# Data for crystals that contain niobium: minimum direct gaps

Values of minimum direct gaps are given for 8 crystals that contain niobium. They were obtained from AM05 calculations run in SIESTA 5.4.2. All calculations use structures previously relaxed with PBEsol. Mean atomic masses are derived from the formulas, not from the calculations.

<table>
<tr><th>crystal</th><th>structure</th><th>minimum direct gap (eV)</th><th>mean atomic mass (u)</th></tr>
<tr><td>LiNbO3</td><td>R3c</td><td>3.41</td><td>30</td></tr>
<tr><td>KNbWO6</td><td>Imma</td><td>2.98</td><td>46</td></tr>
<tr><td>RbNbWO6</td><td>Imma</td><td>2.95</td><td>51</td></tr>
<tr><td>Li2TaNbO6</td><td>R-3</td><td>2.93</td><td>38</td></tr>
<tr><td>TaNbO5</td><td>Cm</td><td>2.76</td><td>51</td></tr>
<tr><td>Sr2NbGaO6</td><td>P4/mmm</td><td>1.43</td><td>43</td></tr>
<tr><td>Sr2ScNbO6</td><td>P4/mmm</td><td>0.87</td><td>41</td></tr>
<tr><td>NbCuO3</td><td>R-3c</td><td>0.44</td><td>41</td></tr>
</table>

Extremes of minimum direct gap: maximum 3.41 eV (LiNbO3), minimum 0.44 eV (NbCuO3). No clear relation between minimum direct gap and mean atomic mass appears in this table. Similar minimum direct gap does not imply similar mean atomic mass: RbNbWO6 and Li2TaNbO6 have values of minimum direct gap of 2.95 eV and 2.93 eV, yet values of mean atomic mass of 51 u and 38 u.